# Table of refractive index, static permittivity and effective hole mass for crystals of space group C2

The table lists refractive index, static permittivity and effective hole mass for 6 crystals of space group C2, calculated with PBEsol in VASP.

```
crystal      long-wavelength refractive index  static relative permittivity  hole mass (mₑ)
ZrSi2O6                                 1.653                           5.3           3.810
TiSi2O6                                 1.699                           5.6           2.721
CsRb3O4                                 1.708                           6.6           2.136
Mg3Zn2CdS6                              2.243                           7.9           0.582
MgGa2Te2Se2                             2.861                          11.1           0.264
KLiTa2O6                                1.937                          12.6           1.605
```

The order by effective hole mass is the exact reverse of the order by refractive index. The effective hole mass ranges from 0.264 mₑ for MgGa2Te2Se2 to 3.810 mₑ for ZrSi2O6.